### Density and mean nearest-neighbour distance of crystals of space group P6_3/mmc

Calculated density and mean nearest-neighbour distance are given for 13 crystals of space group P6_3/mmc. The calculations were done with PBEsol in VASP.

```
crystal    density (g/cm³)  mean nearest-neighbour distance (Å)
BaFeO3                6.12                                 2.07
ZrW3C2               13.87                                 2.27
AuSn                  9.75                                 2.73
AlRh3                10.32                                 2.65
BaReO3                8.29                                 2.18
CuSe                  6.08                                 2.35
LiAgGe                6.35                                 2.67
NdAl3NiPd             6.40                                 2.65
La2MgPb               7.01                                 3.01
Nb2SN                 7.30                                 2.27
V2AlC                 5.00                                 2.18
ScSe                  5.22                                 2.67
Ti3In                 6.16                                 2.89
```

The density ranges from 5.00 g/cm³ for V2AlC to 13.87 g/cm³ for ZrW3C2. No clear tendency links the density to the mean nearest-neighbour distance in these data.